Maximum zone-centre phonon frequency without LO shift, elastic constant C12, Poisson's ratio and elastic constant C44 results for crystals of four elements

Calculations with MACE-MPA-0 in MACE were carried out for 11 crystals of four elements. The table lists the resulting maximum zone-centre phonon frequency without LO shift, elastic constant C12, Poisson's ratio and elastic constant C44.

| crystal | max. phonon at Γ, no LO shift (cm⁻¹) | C12 (GPa) | Poisson's ratio | C44 (GPa) |
|---|---|---|---|---|
| CaHgSeO (P3m1) | 370.5 | 46.63 | 0.44 | 2 |
| Cs2AuPI6 (P4/mmm) | 131.3 | 16.02 | 0.27 | 6 |
| RbCa4AsO3 (P-6m2) | 475.6 | 53.98 | 0.33 | 7 |
| CsScPBr (R3m) | 265.2 | 28.48 | 0.29 | 15 |
| Sc2AlInSe6 (R3) | 251.5 | 48.67 | 0.33 | 22 |
| Ga2InSbAs2 (I-4m2) | 224.3 | 20.39 | 0.29 | 35 |
| ZnInCdNi (P4mm) | 168.3 | 74.68 | 0.42 | 35 |
| TiCo2PdSi8 (P4/mmm) | 371.4 | 93.57 | 0.34 | 74 |
| Cr3Fe3Ni2N2 (P-4m2) | 622.5 | 111.28 | 0.29 | 86 |
| HfTaAlC (P-6m2) | 498.5 | 109.50 | 0.25 | 103 |
| HfMoCN (R3m) | 493.8 | 193.03 | 0.30 | 131 |

- The highest maximum zone-centre phonon frequency without LO shift in the table belonged to Cr3Fe3Ni2N2, at 622.5 cm⁻¹, and the lowest to Cs2AuPI6, at 131.3 cm⁻¹.
- Crystals with a higher maximum zone-centre phonon frequency without LO shift generally had a higher elastic constant C12 as well.
- CaHgSeO and ZnInCdNi went against this trend. CaHgSeO had the higher maximum zone-centre phonon frequency without LO shift of the two (370.5 cm⁻¹ against 168.3 cm⁻¹), yet its elastic constant C12 was lower: 46.63 GPa against 74.68 GPa.
- A mean maximum zone-centre phonon frequency without LO shift of 214.7 cm⁻¹ was found for the 3 crystals that contain indium, compared with 403.6 cm⁻¹ for the remainder.